MACE was used to calculate minimum optical phonon frequency and Debye temperature at the MACE-MPA-0 level for 15 crystals of space group P6_3/mmc that contain oxygen, and the table reports the values obtained.

| crystal | min. optical phonon at Γ (cm⁻¹) | elastic Debye temperature (K) |
|---|---|---|
| In2Cu2O5 | -173 | 291.15 |
| In2Cd2O5 | 21 | 270.85 |
| AlInCd2O5 | 21 | 331.82 |
| Zn4Ga2O7 | 25 | 421.40 |
| Zn4AlInO7 | 26 | 441.91 |
| AlInCu2O5 | 29 | 338.88 |
| Zn2In2O5 | 35 | 380.40 |
| Zn2AlInO5 | 36 | 448.08 |
| Mg2In2O5 | 40 | 410.39 |
| LiTaO2 | 58 | 500.72 |
| NaTaO2 | 64 | 513.99 |
| ScInO3 | 67 | 460.52 |
| YGaO3 | 80 | 509.71 |
| GaInO3 | 81 | 480.91 |
| AlInO3 | 91 | 585.73 |

The highest minimum optical phonon frequency in the table belongs to AlInO3 (91 cm⁻¹), the lowest to In2Cu2O5 (-173 cm⁻¹). On the whole, minimum optical phonon frequency follows Debye temperature. Entries with a higher Debye temperature mostly show a higher minimum optical phonon frequency. The tendency does not hold for NaTaO2 compared with GaInO3. Although the Debye temperature of NaTaO2 is higher (513.99 K against 480.91 K), its minimum optical phonon frequency, 64 cm⁻¹, is lower than the 81 cm⁻¹ of GaInO3.

Negative entries in the phonon table denote imaginary frequencies. Their presence indicates that the structure is not stable in this form.